## Crystals of three elements and their mean nearest-neighbour distance and density

In this section I turn to 15 crystals of three elements. Their mean nearest-neighbour distance and density, as listed below, come from calculations with r2SCAN that I carried out in VASP.

```json
[
  {"crystal": "Ge5Te4Se", "structure": "I4/mmm", "mean nearest-neighbour distance (Å)": 2.90, "density (g/cm³)": 6.1},
  {"crystal": "MgZnTe2", "structure": "R3m", "mean nearest-neighbour distance (Å)": 2.70, "density (g/cm³)": 4.6},
  {"crystal": "Cd3Se2S", "structure": "Cm", "mean nearest-neighbour distance (Å)": 2.59, "density (g/cm³)": 5.3},
  {"crystal": "In4SbP3", "structure": "Amm2", "mean nearest-neighbour distance (Å)": 2.59, "density (g/cm³)": 5.0},
  {"crystal": "Zn4Te3Se", "structure": "P-43m", "mean nearest-neighbour distance (Å)": 2.55, "density (g/cm³)": 5.5},
  {"crystal": "CaCu4As2", "structure": "R-3m", "mean nearest-neighbour distance (Å)": 2.52, "density (g/cm³)": 6.6},
  {"crystal": "Co6NiPt", "structure": "Pmm2", "mean nearest-neighbour distance (Å)": 2.46, "density (g/cm³)": 11.1},
  {"crystal": "Ga3AlAs4", "structure": "Cm", "mean nearest-neighbour distance (Å)": 2.45, "density (g/cm³)": 4.9},
  {"crystal": "LiPSe2", "structure": "C2/m", "mean nearest-neighbour distance (Å)": 2.39, "density (g/cm³)": 3.7},
  {"crystal": "CoIrSi4", "structure": "R-3m", "mean nearest-neighbour distance (Å)": 2.33, "density (g/cm³)": 7.3},
  {"crystal": "CuSbS2", "structure": "Pnma", "mean nearest-neighbour distance (Å)": 2.33, "density (g/cm³)": 5.0},
  {"crystal": "Nb5C2N3", "structure": "R-3m", "mean nearest-neighbour distance (Å)": 2.20, "density (g/cm³)": 8.0},
  {"crystal": "InAuO", "structure": "Cmme", "mean nearest-neighbour distance (Å)": 2.13, "density (g/cm³)": 8.9},
  {"crystal": "Si5Sn2C5", "structure": "Cm", "mean nearest-neighbour distance (Å)": 1.89, "density (g/cm³)": 3.3},
  {"crystal": "TaNbO5", "structure": "Pmn2_1", "mean nearest-neighbour distance (Å)": 1.88, "density (g/cm³)": 6.0}
]
```

Between density and mean nearest-neighbour distance the table shows no evident connection. No crystal in the table exceeds Ge5Te4Se in mean nearest-neighbour distance (2.90 Å), and none falls below TaNbO5 (1.88 Å). Ge5Te4Se and TaNbO5 have nearly the same density, 6.1 g/cm³ and 6.0 g/cm³, but clearly different mean nearest-neighbour distances: 2.90 Å and 1.88 Å.